Below are 10 crystals of space group R-3c. Their band gap, lattice parameter a and density were calculated with MS2. The program was VASP. The column with the mean atomic mass needs no calculation. The formula determines it.

| crystal | band gap (eV) | a (Å) | density (g/cm³) | mean atomic mass (u) |
|---|---|---|---|---|
| LaYO3 | 4.7 | 6.034 | 6.0 | 55.2 |
| LaLuO3 | 4.2 | 5.942 | 8.2 | 72.4 |
| Y2O3 | 4.7 | 5.773 | 5.2 | 45.2 |
| LaScO3 | 4.6 | 5.767 | 5.8 | 46.4 |
| In2O3 | 1.4 | 5.515 | 7.2 | 55.5 |
| LaCoO3 | 1.0 | 5.414 | 7.5 | 49.2 |
| Sc2O3 | 4.6 | 5.365 | 3.9 | 27.6 |
| YAlO3 | 5.5 | 5.254 | 5.4 | 32.8 |
| Ga2O3 | 3.0 | 4.984 | 6.5 | 37.5 |
| Al2O3 | 6.7 | 4.758 | 4.0 | 20.4 |

The lattice parameter a ranges from 4.758 Å for Al2O3 to 6.034 Å for LaYO3. Crystals with a larger lattice parameter a mostly have a higher mean atomic mass as well. Not every pair follows the trend. For Y2O3, the lattice parameter a is 5.773 Å and the mean atomic mass is 45.2 u. For In2O3, they are 5.515 Å and 55.5 u. So Y2O3 has the larger lattice parameter a but the lower mean atomic mass. The mean lattice parameter a is 5.789 Å for the 4 crystals that contain lanthanum. It is 5.275 Å for the others.